**Table of mean nearest-neighbour distance, work function and surface energy for films that contain molybdenum**

Below are the mean nearest-neighbour distance, work function and surface energy of 11 films that contain molybdenum. The values come from PBEsol calculations done in the unnamed code, not from measurement.

| crystal | crystal structure | film | mean nearest-neighbour distance (Å) | work function (eV) | surface energy (J/m²) |
|---|---|---|---|---|---|
| Ta6Mo(001) | C2/m | 7.2 Å | 2.71 | 3.829 | 3.1 |
| W3Mo2(010) | Fmmm | 6.7 Å | 2.66 | 4.895 | 3.5 |
| WMo2(001) | Cmcm | 6.7 Å | 2.65 | 4.852 | 3.4 |
| TaW3Mo(010) | Fmm2 | 4.5 Å | 2.59 | 4.691 | 3.2 |
| Ag2Mo3(100) | C2/m | 6.8 Å | 2.55 | 4.427 | 3.0 |
| CoMo(101) | P4/mmm | 17.0 Å | 2.54 | 5.104 | 2.9 |
| W5Mo2(100) | Fmmm | 4.7 Å | 2.54 | 4.271 | 4.1 |
| HfMoAs2(010) | Imm2 | 5.3 Å | 2.54 | 4.450 | 2.2 |
| W2MoSi6(001) | C222 | 19.8 Å | 2.51 | 4.343 | 2.3 |
| ReMoTe2S2(110) | Imm2 | 5.0 Å | 2.45 | 4.772 | 0.6 |
| TiMo3N2(010) | Imm2 | 6.3 Å | 2.03 | 3.901 | 2.2 |

The largest mean nearest-neighbour distance belongs to Ta6Mo(001), at 2.71 Å. The smallest belongs to TiMo3N2(010), at 2.03 Å. As a rule, the surface energy tends to be higher where the mean nearest-neighbour distance is larger. Against the tendency, the surface energy of Ta6Mo(001) is lower than that of W5Mo2(100) (3.1 J/m² against 4.1 J/m²), even though Ta6Mo(001) has the larger mean nearest-neighbour distance (2.71 Å against 2.54 Å).